## Computed density, shear modulus, volume per atom and formation energy of crystals of four elements

For 11 crystals of four elements we calculated the density, shear modulus, volume per atom and formation energy with MACE-MPA-0 in MACE 0.3.16, and the table collects the results.

| crystal | structure | density (g/cm³) | shear modulus (GPa) | volume per atom (Å³) | formation energy (eV/atom) |
|---|---|---|---|---|---|
| Co3Ni3Si2Ge | Pm | 7.75 | 59.8 | 11.475 | -0.37 |
| Mg2SiSnN4 | P2_1 | 4.16 | 72.5 | 12.546 | -0.80 |
| TaNbCo5Ru | Pmm2 | 10.99 | 105.2 | 12.650 | -0.18 |
| Ta2Nb2SiC3 | R3m | 9.97 | 95.2 | 12.736 | -0.53 |
| Sc2InCu3O6 | C2/m | 5.00 | 36.6 | 13.586 | -2.07 |
| TiTaSiC | P4/mmm | 8.20 | 98.9 | 13.620 | -0.09 |
| ZnCo3PdPt3 | P4mm | 14.11 | 91.2 | 13.739 | -0.17 |
| ZrHfSiC | Pmc2_1 | 8.90 | 81.8 | 14.446 | -0.39 |
| Mg2CdSnS4 | P4/mmm | 4.08 | 28.0 | 20.762 | -0.86 |
| GaIn3As3P | Amm2 | 5.07 | 24.2 | 27.452 | -0.26 |
| Zn3Cd2Te3Se2 | R3m | 5.35 | 17.4 | 29.868 | -0.54 |

Of all the crystals here, TaNbCo5Ru has the highest shear modulus, at 105.2 GPa, and Zn3Cd2Te3Se2 has the lowest, at 17.4 GPa. The shear modulus and the density mostly go up together here. Where the shear modulus is higher, the density is usually higher too. Mg2SiSnN4 and Zn3Cd2Te3Se2 go against the trend. Mg2SiSnN4 has the higher shear modulus of the two (72.5 GPa versus 17.4 GPa), but its density of 4.16 g/cm³ is lower than the 5.35 g/cm³ we get for Zn3Cd2Te3Se2. Averaged over the 3 crystals that contain tantalum, the shear modulus is 99.8 GPa. Over the remaining crystals it is 51.4 GPa.